**Maximum atomic spin moment and distance to the site's neighbours calculated for point defects in crystals that contain cadmium**

Unnamed-code calculations at the r2SCAN level were carried out for 9 point defects in crystals that contain cadmium, and the resulting maximum atomic spin moment and distance to the site's neighbours are tabulated below.

```
crystal     crystal structure                      defect  max. spin moment of an atom (μB)  mean distance to neighbours (Å)
Mg3Zn2CdO6               P31m  Cu-doped, cell of 36 atoms                             0.634                             1.97
CdPtF6                    R-3  Au-doped, cell of 32 atoms                             0.540                             2.27
Zn3CdO4                  P3m1   P-doped, cell of 48 atoms                             0.274                             2.28
Cd4SeS3                  Pmm2  Mn-doped, cell of 32 atoms                             4.244                             2.44
MgZnCd2S4                P3m1  Mn-doped, cell of 32 atoms                             4.247                             2.46
CdSe                 wurtzite  Pd-doped, cell of 36 atoms                             0.869                             2.53
MgCdS2                   P3m1  As-doped, cell of 36 atoms                             0.282                             2.59
CdCu2GeS4              Pmn2_1  Br-doped, cell of 32 atoms                             0.205                             2.66
AlCd2AgTe4               Amm2                    12.5% Fe                             3.388                             2.68
```

Within this set of crystals, the maximum atomic spin moment shows no evident dependence on the distance to the site's neighbours. The maximum atomic spin moment ranges from 0.205 μB for Br-doped CdCu2GeS4 to 4.247 μB for Mn-doped MgZnCd2S4.